Band gap, effective electron mass and effective hole mass in a set of crystals that contain zinc

Here we have calculated the band gap, effective electron mass and effective hole mass for 8 crystals that contain zinc, using r2SCAN+D3(BJ) as the method and VASP 6.6.1 as the program, and collected the results in a table. Before these calculations, the crystal structures had already been relaxed with a different method, PBEsol.

| crystal | structure | band gap (eV) | electron mass (mₑ) | hole mass (mₑ) |
|---|---|---|---|---|
| ZnN2O6 | Pa-3 | 3.837 | 8.071 | 3.401 |
| Mg6ZnS7 | R-3m | 2.452 | 0.434 | 0.870 |
| MgZn2SeS2 | I-4m2 | 2.623 | 0.198 | 0.477 |
| MgZnSe2 | R3m | 2.261 | 0.160 | 0.380 |
| ZnCd5Se4S2 | P3m1 | 1.177 | 0.120 | 0.368 |
| MgZnCd2S4 | P3m1 | 2.158 | 0.201 | 0.515 |
| NaZnHBr2 | Pmmm | 2.075 | 0.686 | 0.828 |
| Zn2AsI | R3m | 0.809 | 0.152 | 0.190 |

Of all the crystals listed, ZnN2O6 has the largest effective electron mass (8.071 mₑ) and ZnCd5Se4S2 the smallest (0.120 mₑ). There is a clear trend between the effective hole mass and the effective electron mass. On the whole, the crystals with a larger effective hole mass also show a larger effective electron mass. The comparison of Mg6ZnS7 with NaZnHBr2 goes against the trend. Although Mg6ZnS7 has the larger effective hole mass of the two, 0.870 mₑ rather than 0.828 mₑ, its effective electron mass is smaller: 0.434 mₑ against 0.686 mₑ.